### Crystals of four elements: calculated volume per atom and formation energy

The volume per atom and formation energy of 12 crystals of four elements were calculated with PBE in CP2K 2026.2, and the results are collected in the following table. The mean atomic mass is fixed by the formula, so it is not among the calculated results.

| crystal | structure | volume per atom (Å³) | formation energy (eV/atom) | mean atomic mass (u) |
|---|---|---|---|---|
| GaIn5SbAs5 | P3m1 | 30.037 | −0.20 | 95.02 |
| CoPtRuSi6 | Imm2 | 14.501 | −0.35 | 58.18 |
| BaHgPbSe3 | P-6 | 43.171 | −0.57 | 130.34 |
| ScGaInN3 | Pm | 14.256 | −0.63 | 45.25 |
| Zr2HfNbSe8 | Pmm2 | 23.708 | −0.90 | 90.47 |
| Sc4AlInN6 | Cmmm | 11.376 | −1.39 | 33.81 |
| ZrTiNbN3 | Imm2 | 10.973 | −1.52 | 45.67 |
| AgMo2BiO8 | I-4 | 14.097 | −1.56 | 53.06 |
| Sr2TiSnO6 | I4/m | 13.152 | −2.61 | 43.78 |
| SrCaTa2O6 | P4/mmm | 13.047 | −2.90 | 58.56 |
| SrCaTi2O6 | P4/mmm | 12.045 | −3.11 | 31.94 |
| Sr2ZrTiO6 | Amm2 | 13.778 | −3.20 | 41.03 |

The volume per atom is largest for BaHgPbSe3, at 43.171 Å³, and smallest for ZrTiNbN3, at 10.973 Å³. Broadly speaking, the crystals with a higher mean atomic mass are also those with a larger volume per atom, though the link is a tendency rather than a rule. A case that runs against it is SrCaTa2O6, whose mean atomic mass of 58.56 u exceeds the 45.25 u of ScGaInN3, while its volume per atom of 13.047 Å³ is smaller than the value for ScGaInN3, 14.256 Å³. Once more the tendency fails for ZrTiNbN3 and Sr2ZrTiO6. Of the two, ZrTiNbN3 shows the higher mean atomic mass, 45.67 u against 41.03 u, but ZrTiNbN3's volume per atom of 10.973 Å³ is smaller than the value of 13.778 Å³ obtained for Sr2ZrTiO6.

With PBE, volumes tend to come out slightly larger than measured, and densities accordingly slightly too low. We should add that calculations like these do not establish that all of the crystals can be made. Some of them exist only on paper.